Crystals of space group P4/mmm: bulk modulus, mean nearest-neighbour distance and Young's modulus

Using UPET and PET-OMat-S, the bulk modulus, mean nearest-neighbour distance and Young's modulus were calculated for 13 crystals of space group P4/mmm, as listed in the table below. The column for the mean atomic mass is taken from the formula rather than from the calculations.

```
crystal     bulk modulus (GPa)  mean nearest-neighbour distance (Å)  Young's modulus (GPa)  mean atomic mass (u)
RbPbI2Br                 16.50                               3.3435                     18                125.27
Co7Cu                   179.02                               2.4805                    226                 59.51
Ba2CeCrS6                52.10                               2.6438                     58                 65.91
ScHfCo2                 127.76                               2.7123                    156                 85.33
Sr2NbVO6                150.99                               2.1694                    197                 41.51
OsTcO6                  216.75                               1.8718                    302                 47.90
ZrTiPb2O6               161.30                               2.1753                    212                 64.95
Cs2HgPbBr6               19.43                               3.0932                     21                115.30
TiNb2Mo3                190.47                               2.7780                     72                 86.92
Ni3PtRu4                248.34                               2.5961                    295                 96.93
Mg6Zn2BN                 57.71                               2.3569                     84                 30.14
GaAlAs2                  76.07                               2.6718                     86                 61.64
NaSrInHg                 22.09                               3.3802                     20                106.50
```

The bulk modulus ranges from 16.50 GPa for RbPbI2Br up to 248.34 GPa for Ni3PtRu4. A higher bulk modulus tends to come with a higher Young's modulus in this table. TiNb2Mo3 does not fit this tendency. Its bulk modulus is higher than that of ScHfCo2 (190.47 GPa against 127.76 GPa), yet its Young's modulus is lower (72 GPa against 156 GPa). Averaged over the 3 crystals that contain oxygen, the bulk modulus is 176.35 GPa. For the rest it is 98.95 GPa.